Surface energy and mean nearest-neighbour distance across films with (001) faces that contain platinum

Below are calculated surface energy and mean nearest-neighbour distance for 14 films with (001) faces that contain platinum. Method: MEAM, program: LAMMPS.

| crystal | crystal structure | film | surface energy (J/m²) | mean nearest-neighbour distance (Å) |
|---|---|---|---|---|
| Cu2Pt(001) | I4/mmm | 4.9 Å | 1.183 | 2.58 |
| AlPt(001) | P2_13 | 7.3 Å | 1.262 | 2.47 |
| Cu4Pt(001) | Immm | 13.0 Å | 1.370 | 2.53 |
| PtMo(001) | Pmma | 14.7 Å | 2.148 | 2.72 |
| Cu5Pt(001) | P2/m | 6.2 Å | 1.087 | 2.55 |
| TiPt8(001) | I4/mmm | 7.9 Å | 2.520 | 2.73 |
| Pt(001) | fcc | 21.8 Å | 2.273 | 2.76 |
| Ni3Pt(001) | C2/m | 8.5 Å | 1.701 | 2.48 |
| Ni2Pt(001) | P2/m | 12.5 Å | 1.594 | 2.51 |
| Ni3Pt2(001) | C2/m | 12.6 Å | 2.041 | 2.51 |
| VPt2(001) | Immm | 12.6 Å | 2.908 | 2.69 |
| CoPt(001) | P2/m | 12.9 Å | 1.968 | 2.60 |
| Pt2Mo(001) | Immm | 4.2 Å | 2.885 | 2.77 |
| NiPt3(001) | C2/c | 8.9 Å | 1.657 | 2.65 |

There is a rough trend. A larger mean nearest-neighbour distance usually comes with a higher surface energy. Compare Cu2Pt(001) and Ni3Pt(001): Cu2Pt(001) has a mean nearest-neighbour distance of 2.58 Å and Ni3Pt(001) one of 2.48 Å, so Cu2Pt(001) has the larger mean nearest-neighbour distance. Its surface energy is lower, though: 1.183 J/m² for Cu2Pt(001), 1.701 J/m² for Ni3Pt(001).

The same thing happens with Pt(001) and VPt2(001). With 2.76 Å, Pt(001) has the larger mean nearest-neighbour distance (against 2.69 Å for VPt2(001)), but its surface energy is lower: 2.273 J/m² against 2.908 J/m². The surface energy runs from 1.087 J/m² for Cu5Pt(001) up to 2.908 J/m² for VPt2(001). Averaged over the 3 crystals that contain copper, the surface energy is 1.213 J/m². For the rest it is 2.087 J/m².